A table of maximum atomic spin moment, volume per atom and band gap for crystals that contain fluorine

For this exercise we take 14 crystals that contain fluorine and tabulate their maximum atomic spin moment, volume per atom and band gap, values that were calculated with PBE using GPAW.

| crystal | max. spin moment of an atom (μB) | volume per atom (Å³) | band gap (eV) |
|---|---|---|---|
| CoF3 (R-3c) | 2.314 | 12.24 | 0.0 |
| TiF2 (fluorite) | 1.510 | 11.57 | 0.4 |
| K2ReCl2F4 (P4/mmm) | 2.858 | 22.40 | 0.0 |
| NaMnF4 (P2_1/c) | 3.643 | 13.66 | 1.3 |
| MnTlF3 (cubic perovskite) | 4.408 | 15.92 | 1.9 |
| K2FeAgF6 (Fm-3m) | 4.094 | 16.67 | 0.6 |
| K2MgCrF6 (I4/mmm) | 3.445 | 14.44 | 1.2 |
| RbKCo2F6 (Fm-3m) | 2.535 | 14.16 | 0.0 |
| Cs2CuF4 (I4/mmm) | 0.712 | 19.98 | 0.0 |
| KMnF3 (cubic perovskite) | 4.399 | 15.35 | 2.4 |
| MnF2 (P4_2/mnm) | 4.441 | 13.61 | 2.1 |
| NaCrF3 (Cmcm) | 3.504 | 12.72 | 0.0 |
| Mn2PF (Cm) | 3.700 | 16.32 | 0.0 |
| TiVCl2F6 (Fm-3m) | 2.064 | 13.14 | 0.0 |

The volume per atom does not follow the maximum atomic spin moment in any obvious way here. Of all the crystals in the table, K2ReCl2F4 has the largest volume per atom, 22.40 Å³, and TiF2 the smallest, 11.57 Å³.

We should expect the volumes from PBE to be slightly too large and the densities correspondingly slightly too low.